# Crystals that contain gallium: maximum lasting d-shell moment and quasiparticle mass enhancement

Below you will find 12 crystals that contain gallium, together with their maximum lasting d-shell moment and quasiparticle mass enhancement. These numbers were calculated using w2dynamics 1.1.5 on the bands of Quantum ESPRESSO 7.5 and PBEsol+DMFT. The crystal structures used here had already been relaxed with PBEsol, which is a different method. The DMFT results are for the paramagnetic state at 600 K. Unlike the other columns, the mean atomic mass is simply worked out from the formula of each crystal.

```
crystal               max. lasting moment of a d shell (μB)  mean atomic mass (u)  mass enhancement
AlGaCo2Cu2Ru2 (P4mm)                                  0.584                 67.98               1.6
GaNi (CsCl type)                                      0.039                 64.21               1.2
GaCo4Ru3 (P4/mmm)                                     0.363                 76.08               1.5
GaFe6Ge2 (P-62m)                                      1.393                 61.12               2.9
GaFe3 (P6_3/mmc)                                      1.481                 59.31               3.8
ZrGa5Co (P4/mmm)                                      0.075                 71.25               1.1
BaTiGaIr (F-43m)                                      0.121                111.78               1.2
VGaCo2 (Heusler)                                      0.566                 59.63               2.0
GaCoCuRu (P4mm)                                       0.607                 73.32               1.7
Li2GaRh (F-43m)                                       0.028                 46.63               1.1
Sc2GaCo (P4/mmm)                                      0.452                 54.64               1.6
MnGa4 (Im-3m)                                         0.629                 66.77               1.7
```

The largest maximum lasting d-shell moment in this table is that of GaFe3, 1.481 μB, while the smallest is that of Li2GaRh, 0.028 μB. As a rule, crystals with a larger quasiparticle mass enhancement also have a larger maximum lasting d-shell moment, though there are exceptions. Not every pair follows this. The maximum lasting d-shell moment of VGaCo2 (0.566 μB) is smaller than that of GaCoCuRu (0.607 μB), even though VGaCo2 has a larger quasiparticle mass enhancement, 2.0 against 1.7.